Calculated defect formation energy and maximum shift of a host atom for point defects in crystals that contain oxygen

The 10 point defects in crystals that contain oxygen in the table come with their defect formation energy and maximum shift of a host atom. These are SevenNet-0 results from SevenNet.

| crystal | crystal structure | defect | defect formation energy (eV) | max. shift of a host atom (Å) |
|---|---|---|---|---|
| BaSrTi2O6 | I4mm | Ti vacancy, cell of 29 atoms | 14.041 | 0.35 |
| ZrHfO4 | P2_1/c | O vacancy (next to 1 Hf and 2 Zr), cell of 35 atoms | 6.281 | 0.13 |
| Li3Al2GaO6 | C2/m | O vacancy (next to 1 Al, 2 Ga and 3 Li), cell of 35 atoms | 5.851 | 0.24 |
| Ga3InO6 | R3 | In interstitial, cell of 41 atoms | 5.534 | 2.32 |
| HfTi3O8 | Cm | O vacancy (site 4 of 8), cell of 35 atoms | 5.373 | 0.29 |
| SnSiO4 | P-42_1m | O vacancy (3-fold site), cell of 23 atoms | 4.201 | 0.57 |
| Sr2CuAsO6 | Fm-3m | Cu vacancy, cell of 39 atoms | 2.786 | 0.10 |
| La2O3 | P-3m1 | La vacancy, +2% biaxial strain in the (0001) plane, cell of 29 atoms | 2.726 | 0.92 |
| MgZn3Cd2O6 | Cm | Cd-on-Zn antisite (site 1 of 3), cell of 36 atoms | 1.053 | 0.19 |
| RhO2 | P4_2/mnm | B interstitial, cell of 25 atoms | −3.679 | 0.32 |

The Ti vacancy in BaSrTi2O6 has the highest defect formation energy here (14.041 eV). The B interstitial in RhO2 has the lowest (−3.679 eV). Sorting by defect formation energy does not bring any clear order into the maximum shift of a host atom.

Defect energies are given for atoms exchanged with the pure elements. The defects themselves are neutral.